Calculations with PET-OMAD-S, carried out in UPET, give the maximum zone-centre phonon frequency without LO shift and density of the 16 crystals that contain tungsten listed below. The mean atomic mass follows from the chemical formula alone and is not a result of the calculations.

```json
[
  {"crystal": "WMoO6", "structure": "Imma", "max. phonon at Γ, no LO shift (cm⁻¹)": 1024, "mean atomic mass (u)": 47.0, "density (g/cm³)": 5.6},
  {"crystal": "Ti2Al5W", "structure": "Pmm2", "max. phonon at Γ, no LO shift (cm⁻¹)": 369, "mean atomic mass (u)": 51.8, "density (g/cm³)": 5.6},
  {"crystal": "W3MoO12", "structure": "R-3", "max. phonon at Γ, no LO shift (cm⁻¹)": 995, "mean atomic mass (u)": 52.5, "density (g/cm³)": 6.3},
  {"crystal": "BaCdWMoO8", "structure": "I-4", "max. phonon at Γ, no LO shift (cm⁻¹)": 879, "mean atomic mass (u)": 54.8, "density (g/cm³)": 6.4},
  {"crystal": "TiVW2Se8", "structure": "Cmm2", "max. phonon at Γ, no LO shift (cm⁻¹)": 338, "mean atomic mass (u)": 91.5, "density (g/cm³)": 7.3},
  {"crystal": "HfWO5", "structure": "Pm", "max. phonon at Γ, no LO shift (cm⁻¹)": 889, "mean atomic mass (u)": 63.2, "density (g/cm³)": 7.7},
  {"crystal": "MgW2O6", "structure": "P-31m", "max. phonon at Γ, no LO shift (cm⁻¹)": 683, "mean atomic mass (u)": 54.2, "density (g/cm³)": 8.1},
  {"crystal": "NbIrW2O8", "structure": "Cmmm", "max. phonon at Γ, no LO shift (cm⁻¹)": 852, "mean atomic mass (u)": 65.1, "density (g/cm³)": 9.7},
  {"crystal": "Zr3Zn4W3", "structure": "Amm2", "max. phonon at Γ, no LO shift (cm⁻¹)": 320, "mean atomic mass (u)": 108.7, "density (g/cm³)": 11.0},
  {"crystal": "ZrWGe", "structure": "Ima2", "max. phonon at Γ, no LO shift (cm⁻¹)": 299, "mean atomic mass (u)": 115.9, "density (g/cm³)": 11.3},
  {"crystal": "NbW3CN3", "structure": "Cm", "max. phonon at Γ, no LO shift (cm⁻¹)": 739, "mean atomic mass (u)": 87.3, "density (g/cm³)": 11.9},
  {"crystal": "WMoN2", "structure": "Pmm2", "max. phonon at Γ, no LO shift (cm⁻¹)": 540, "mean atomic mass (u)": 77.0, "density (g/cm³)": 12.8},
  {"crystal": "WMo2", "structure": "CdI2 type", "max. phonon at Γ, no LO shift (cm⁻¹)": 232, "mean atomic mass (u)": 125.2, "density (g/cm³)": 13.4},
  {"crystal": "CuW", "structure": "P4/nmm", "max. phonon at Γ, no LO shift (cm⁻¹)": 224, "mean atomic mass (u)": 123.7, "density (g/cm³)": 14.8},
  {"crystal": "TiTaW2", "structure": "Cmm2", "max. phonon at Γ, no LO shift (cm⁻¹)": 215, "mean atomic mass (u)": 149.1, "density (g/cm³)": 15.2},
  {"crystal": "NbW5", "structure": "Cmmm", "max. phonon at Γ, no LO shift (cm⁻¹)": 248, "mean atomic mass (u)": 168.7, "density (g/cm³)": 17.5}
]
```

In most cases, a crystal with a higher mean atomic mass has a lower maximum zone-centre phonon frequency without LO shift. For HfWO5 and Ti2Al5W the tendency does not hold. With 63.2 u, the mean atomic mass of HfWO5 is higher than the 51.8 u of Ti2Al5W, yet its maximum zone-centre phonon frequency without LO shift, 889 cm⁻¹, is higher than 369 cm⁻¹. Close in mean atomic mass (51.8 u and 52.5 u), the crystals Ti2Al5W and W3MoO12 are far apart in maximum zone-centre phonon frequency without LO shift, at 369 cm⁻¹ and 995 cm⁻¹.